Table of formation energy and band gap for crystals of space group Cm

For 12 crystals of space group Cm, the formation energy and band gap were calculated with r2SCAN, using VASP 6.6.1, and are listed below.

```
crystal	formation energy (eV/atom)	band gap (eV)
La3AlO6	-3.5619	3.510
HfTi3VN5	-1.8213	0.000
TaNb5N6	-1.3437	0.586
HfTaW2N4	-0.9739	0.000
Mg5HgTe6	-0.9080	2.066
MgSnS3	-0.8300	1.217
Zr2Ta4WC7	-0.7247	0.000
NiPt6IrSi8	-0.6911	0.000
Al8In2As5P5	-0.6139	1.469
Ga2In2SbAsP2	-0.3263	0.171
NbW2Si5Ge	-0.2901	0.000
Ge2SnTe3	-0.1009	0.575
```

Averaged over the 3 crystals that contain tungsten, the band gap is 0.000 eV. For the remaining crystals it is 1.066 eV. The band gap and the formation energy appear unrelated in these data.